### Computed minimum direct gap and density of selected crystals of space group P-4m2

This table gives the minimum direct gap and density of 15 crystals of space group P-4m2, as obtained from PBE calculations carried out in VASP 6.6.1.

```
crystal    minimum direct gap (eV)  density (g/cm³)
Si11Ge                        0.66             2.55
Al2PN                         1.66             2.73
Si3Sn                         0.50             3.53
AlIn5P6                       0.76             4.29
InBP2                         0.49             4.31
Zr2HfTiS8                     0.36             4.57
GeSiC2                        1.86             4.57
Pb2SeS                        0.99             5.62
TiSnO4                        2.39             5.80
Zr3HfSe8                      0.38             6.20
ScTaO4                        2.88             7.41
YTaN2F2                       2.08             7.42
TaAlO4                        2.98             7.45
YTaO4                         2.79             7.91
LaTaO4                        2.67             8.31
```

In most cases, a larger minimum direct gap goes together with a higher density. A comparison of Al2PN with Zr3HfSe8 runs against this tendency: Al2PN has a larger minimum direct gap (1.66 eV against 0.38 eV), and yet its density, 2.73 g/cm³, is lower than the 6.20 g/cm³ of Zr3HfSe8. Consider ScTaO4 2.88 eV, YTaO4 2.79 eV, LaTaO4 2.67 eV. Here one element is exchanged for the one below it in the same group, and each exchange lowers the minimum direct gap. The 5 crystals that contain oxygen have a mean minimum direct gap of 2.74 eV, compared with 0.97 eV for the remaining crystals. The minimum direct gap ranges from 0.36 eV for Zr2HfTiS8 to 2.98 eV for TaAlO4.